Calculations with LAK in VASP 6.6.1 provided the band gap and effective electron mass of the 8 crystals of space group Cm in the table. All crystal structures were relaxed beforehand with PBEsol. Values of the mean atomic mass were obtained from the formula, not from the calculations.

<table>
<tr><th>crystal</th><th>band gap (eV)</th><th>mean atomic mass (u)</th><th>electron mass (mₑ)</th></tr>
<tr><td>Y2HfSiO7</td><td>5.20</td><td>45.1</td><td>0.49</td></tr>
<tr><td>Sc2AlGaO6</td><td>4.85</td><td>28.3</td><td>0.55</td></tr>
<tr><td>YAs3O8</td><td>1.82</td><td>36.8</td><td>1.40</td></tr>
<tr><td>MgZnCd4O6</td><td>0.90</td><td>52.9</td><td>0.18</td></tr>
<tr><td>Tl2Ge2I3Br3</td><td>0.53</td><td>117.4</td><td>0.10</td></tr>
<tr><td>Cs2Ge2I3Br3</td><td>0.52</td><td>103.1</td><td>0.09</td></tr>
<tr><td>Cd4Hg3Te6Se</td><td>0.47</td><td>135.4</td><td>0.05</td></tr>
<tr><td>BiSbTe2Se</td><td>0.38</td><td>133.0</td><td>0.15</td></tr>
</table>

A higher mean atomic mass is mostly accompanied by a smaller band gap in this table. Y2HfSiO7 and Sc2AlGaO6 do not follow this trend. Y2HfSiO7 has the higher mean atomic mass (45.1 u against 28.3 u), but its band gap is larger (5.20 eV against 4.85 eV). Of the crystals in the table, Y2HfSiO7 has the largest band gap (5.20 eV) and BiSbTe2Se the smallest band gap (0.38 eV). Grouping the table by whether the crystals contain oxygen gives a mean band gap of 3.19 eV for those 4 crystals and 0.47 eV for the others.